Table of maximum zone-centre phonon frequency without LO shift and shear modulus for crystals that contain antimony

I used MACE 0.3.16 with MACE-MPA-0 to calculate the maximum zone-centre phonon frequency without LO shift and shear modulus of 8 crystals that contain antimony. The table collects the results. I did not calculate the mean atomic mass. It follows directly from the formula of each crystal.

```
crystal,structure,"max. phonon at Γ, no LO shift (cm⁻¹)",mean atomic mass (u),shear modulus (GPa)
AgAuSb3,C2,130,134,12
TiOsSb,P31m,241,120,38
In5Sb2P3,Cm,309,91,21
Ga5SbAs4P2,R3,320,69,21
Bi4SbIO4,C2/m,435,115,26
TaBe2SbAs4,Pmm2,468,78,20
Al2Ga2SbN3,Pm,724,45,36
Li2TaSbO6,R-3,812,41,96
```

No crystal here has a maximum zone-centre phonon frequency without LO shift above that of Li2TaSbO6 (812 cm⁻¹) or below that of AgAuSb3 (130 cm⁻¹). The maximum zone-centre phonon frequency without LO shift and the mean atomic mass tend to move in opposite directions, with some exceptions. I note Bi4SbIO4 and In5Sb2P3 as one departure from the rule. The maximum zone-centre phonon frequency without LO shift of Bi4SbIO4 (435 cm⁻¹) is higher than that of In5Sb2P3 (309 cm⁻¹), and still its mean atomic mass, 115 u, is higher than 91 u.